Calculated values of density of states near the Fermi level, change in volume per atom and distance to the site's neighbours for platinum-doped crystals

For 12 platinum-doped crystals, the table gives the density of states near the Fermi level, change in volume per atom and distance to the site's neighbours. The values come from calculations with PBE, carried out in VASP 6.6.1.

```json
[
  {"crystal": "LaNi2P2", "crystal structure": "I4/mmm", "defect": "Pt-doped, cell of 25 atoms", "DOS within 0.4 eV of the Fermi level (states/eV per atom)": 0.46, "change in volume (%)": 1.8, "mean distance to neighbours (Å)": 2.44},
  {"crystal": "SrCo2As2", "crystal structure": "I4/mmm", "defect": "Pt-doped, cell of 25 atoms", "DOS within 0.4 eV of the Fermi level (states/eV per atom)": 0.70, "change in volume (%)": 1.6, "mean distance to neighbours (Å)": 2.50},
  {"crystal": "Ni", "crystal structure": "fcc", "defect": "Pt-doped, cell of 27 atoms", "DOS within 0.4 eV of the Fermi level (states/eV per atom)": 1.53, "change in volume (%)": 2.0, "mean distance to neighbours (Å)": 2.54},
  {"crystal": "LaPd2As2", "crystal structure": "I4/mmm", "defect": "Pt-doped, cell of 25 atoms", "DOS within 0.4 eV of the Fermi level (states/eV per atom)": 0.38, "change in volume (%)": 0.2, "mean distance to neighbours (Å)": 2.56},
  {"crystal": "AlFeNiRu", "crystal structure": "F-43m", "defect": "Pt-doped, cell of 32 atoms", "DOS within 0.4 eV of the Fermi level (states/eV per atom)": 0.80, "change in volume (%)": 0.5, "mean distance to neighbours (Å)": 2.57},
  {"crystal": "MgCu2", "crystal structure": "cubic Laves", "defect": "Pt-doped, cell of 24 atoms", "DOS within 0.4 eV of the Fermi level (states/eV per atom)": 0.37, "change in volume (%)": 1.1, "mean distance to neighbours (Å)": 2.59},
  {"crystal": "LaNi2", "crystal structure": "cubic Laves", "defect": "Pt-doped, cell of 24 atoms", "DOS within 0.4 eV of the Fermi level (states/eV per atom)": 0.70, "change in volume (%)": 1.5, "mean distance to neighbours (Å)": 2.67},
  {"crystal": "Ru", "crystal structure": "hcp", "defect": "Pt-doped, cell of 36 atoms", "DOS within 0.4 eV of the Fermi level (states/eV per atom)": 0.83, "change in volume (%)": 0.3, "mean distance to neighbours (Å)": 2.72},
  {"crystal": "PdSbTe", "crystal structure": "P2_13", "defect": "Pt-doped, cell of 24 atoms", "DOS within 0.4 eV of the Fermi level (states/eV per atom)": 0.45, "change in volume (%)": 0.0, "mean distance to neighbours (Å)": 2.74},
  {"crystal": "Ti2Al3Ru3", "crystal structure": "P-4m2", "defect": "Pt-doped, cell of 32 atoms", "DOS within 0.4 eV of the Fermi level (states/eV per atom)": 0.64, "change in volume (%)": 0.5, "mean distance to neighbours (Å)": 2.81},
  {"crystal": "CuAu7", "crystal structure": "Fm-3m", "defect": "Pt-doped, cell of 32 atoms", "DOS within 0.4 eV of the Fermi level (states/eV per atom)": 0.30, "change in volume (%)": 0.3, "mean distance to neighbours (Å)": 2.94},
  {"crystal": "Ta2Al5Ag", "crystal structure": "P4/mmm", "defect": "Pt-doped, cell of 32 atoms", "DOS within 0.4 eV of the Fermi level (states/eV per atom)": 0.47, "change in volume (%)": -0.3, "mean distance to neighbours (Å)": 2.96}
]
```

Among these crystals, Pt-doped Ni reaches the largest change in volume per atom. The crystal with the smallest change in volume per atom is Pt-doped Ta2Al5Ag. Where the change in volume per atom is larger, the distance to the site's neighbours is usually smaller.

Compare Pt-doped Ti2Al3Ru3 with Pt-doped LaPd2As2. The change in volume per atom is 0.5 % for Pt-doped Ti2Al3Ru3 and 0.2 % for Pt-doped LaPd2As2. The distance to the site's neighbours, however, is 2.81 Å for Pt-doped Ti2Al3Ru3 and 2.56 Å for Pt-doped LaPd2As2, so it is larger for Pt-doped Ti2Al3Ru3. The tendency also fails for Pt-doped LaNi2 and Pt-doped AlFeNiRu. The change in volume per atom is larger for Pt-doped LaNi2 (1.5 %) than for Pt-doped AlFeNiRu (0.5 %). The distance to the site's neighbours, by contrast, is larger for Pt-doped LaNi2 (2.67 Å) than for Pt-doped AlFeNiRu (2.57 Å). Of the crystals in the table, 4 contain nickel. Their change in volume per atom averages 1.4 %, against 0.5 % for the others.